### Density and mean nearest-neighbour distance of crystals of space group Fm-3m that contain fluorine

The table below lists the density and mean nearest-neighbour distance of 14 crystals of space group Fm-3m that contain fluorine, calculated with PET-OMAD-S in UPET. You can get the mean atomic mass from the formula alone, without any calculation of the crystal.

| crystal | density (g/cm³) | mean atomic mass (u) | mean nearest-neighbour distance (Å) |
|---|---|---|---|
| Na2LiAlF6 | 2.991 | 19.4 | 2.00 |
| NaPF6 | 2.290 | 21.0 | 1.71 |
| ScF3 | 4.639 | 25.5 | 2.28 |
| K2NaScF6 | 2.838 | 26.0 | 2.23 |
| K2NaRhF6 | 3.610 | 31.8 | 2.19 |
| NaSbF6 | 2.858 | 32.3 | 1.96 |
| AsF3 | 5.672 | 33.0 | 2.32 |
| K2NaInF6 | 3.449 | 33.0 | 2.28 |
| Na2LiTlF6 | 4.441 | 37.1 | 2.17 |
| Rb2NaInF6 | 4.264 | 42.3 | 2.30 |
| Cs2NaScF6 | 4.372 | 44.8 | 2.28 |
| Cs2NaInF6 | 4.909 | 51.8 | 2.33 |
| Cs2InAgF6 | 5.472 | 60.2 | 2.34 |
| Cs2PbF6 | 4.940 | 65.2 | 2.35 |

Among these crystals, NaPF6 has the smallest mean nearest-neighbour distance (1.71 Å) and Cs2PbF6 the largest (2.35 Å). Crystals with a larger mean nearest-neighbour distance mostly have a higher density as well.

One pair that goes against it is K2NaInF6 (mean nearest-neighbour distance 2.28 Å, density 3.449 g/cm³) and Na2LiTlF6 (mean nearest-neighbour distance 2.17 Å, density 4.441 g/cm³). K2NaInF6 has the larger mean nearest-neighbour distance, yet its density is lower. Likewise, K2NaScF6 has a larger mean nearest-neighbour distance than Na2LiAlF6 (2.23 Å and 2.00 Å), while its density is lower (2.838 g/cm³ and 2.991 g/cm³). With 2.32 Å and 2.30 Å, AsF3 and Rb2NaInF6 are close in mean nearest-neighbour distance, yet their density is quite different, 5.672 g/cm³ and 4.264 g/cm³. A series in which one element moves down its group shows the mean nearest-neighbour distance increasing at every step: K2NaInF6 2.28 Å, Rb2NaInF6 2.30 Å, Cs2NaInF6 2.33 Å.